This entry covers 18 sheets that contain sulfur. Their mean nearest-neighbour distance and minimum direct gap come from PBE calculations run in VASP 6.6.1.

| crystal | mean nearest-neighbour distance (Å) | minimum direct gap (eV) |
|---|---|---|
| ZrHf3S8 | 2.5523 | 1.2 |
| AlInCdS4 | 2.3949 | 1.0 |
| In2Sb2Te5S | 2.8390 | 0.6 |
| Ga4Se3S | 2.4428 | 2.0 |
| GaSbTe2S | 2.7978 | 0.8 |
| HfS2 | 2.5517 | 2.1 |
| Ga2Tl2Se3S | 2.5860 | 0.9 |
| PtSn2SeS5 | 2.4551 | 2.0 |
| YInS2Cl2 | 2.5258 | 2.9 |
| Sb2As2Te5S | 2.8186 | 0.5 |
| ScBiTe2S | 2.8541 | 1.6 |
| GeSn2SeS5 | 2.4992 | 1.3 |
| Hf2Se3S3 | 2.4471 | 0.6 |
| Bi2Sb2Te2SeS3 | 2.8065 | 1.2 |
| ScInS3 | 2.4721 | 1.2 |
| Cu2SO4 | 1.6006 | 2.4 |
| W2Mo2Se3S5 | 2.4436 | 1.6 |
| NbGaSe2S2 | 2.4095 | 0.2 |

The largest minimum direct gap belongs to YInS2Cl2, and the smallest to NbGaSe2S2. In this table, the mean nearest-neighbour distance and the minimum direct gap show no clear relation. For the 4 crystals that contain antimony, the mean minimum direct gap is 0.8 eV, while the other crystals average 1.5 eV.